Calculated ionisation energy, electron affinity and band gap for films that contain silicon

The values in the table are computed ones: the ionisation energy, electron affinity and band gap of 17 films that contain silicon, from r2SCAN runs in VASP.

```
crystal           crystal structure              film  ionisation energy (eV)  electron affinity (eV)  band gap (eV)
Zr2TaSiC4(11-20)               P3m1             6.8 Å                     3.4                    3.18           0.22
ZrSiC2(11-20)                   R3m             9.9 Å                     3.6                    2.67           0.97
HfSi2C3(110)                 Cmc2_1             5.0 Å                     3.7                    2.39           1.34
La3SiI5(010)                    P-1             8.7 Å                     4.0                    3.30           0.68
CuSi2N3(110)                 Cmc2_1            14.2 Å                     4.6                    2.22           2.34
Si2Ge3Sn(11-20)                P3m1   6.1 Å, H-capped                     4.8                    3.13           1.70
Si5Sn(11-20)                   P3m1   6.0 Å, H-capped                     5.0                    3.28           1.70
SiGeSn(11-20)                  P3m1   4.2 Å, H-capped                     5.1                    2.93           2.16
SiC(10-10)                 wurtzite  10.7 Å, H-capped                     5.1                    1.99           3.13
Si3Sn(001)                     Cmcm   4.0 Å, H-capped                     5.2                    2.90           2.30
Si2GeSnC2(11-20)               P3m1             3.5 Å                     5.2                    4.10           1.12
Si4C(11-20)                     R3m             3.5 Å                     5.2                    4.42           0.80
CdSiTeC(11-20)                  R3m             3.9 Å                     5.5                    3.89           1.61
ZnSiP2(110)                   I-42d             5.7 Å                     5.7                    5.20           0.48
Si2GeN4(010)                 P2_1/m             5.9 Å                     6.4                    4.39           1.99
SnSiO4(100)                 P-42_1m             6.8 Å                     8.0                    5.26           2.76
SiGeO4(100)                    Cmmm            15.3 Å                     8.3                    4.79           3.56
```

SiGeO4(100) has the highest ionisation energy in the table, at 8.3 eV, and Zr2TaSiC4(11-20) has the lowest ionisation energy, at 3.4 eV. Crystals with a larger electron affinity tend to have a higher ionisation energy as well, though this is not a strict rule. An example that breaks the trend is Zr2TaSiC4(11-20), which has a larger electron affinity than SiC(10-10) (3.18 eV and 1.99 eV) but an ionisation energy that is lower (3.4 eV and 5.1 eV). Another exception appears when La3SiI5(010) is compared with Si3Sn(001). Although La3SiI5(010) has the larger electron affinity of the two (3.30 eV versus 2.90 eV), its ionisation energy of 4.0 eV is lower than the value of 5.2 eV found for Si3Sn(001). The 7 crystals that contain carbon have a mean ionisation energy of 4.5 eV, the others one of 5.7 eV.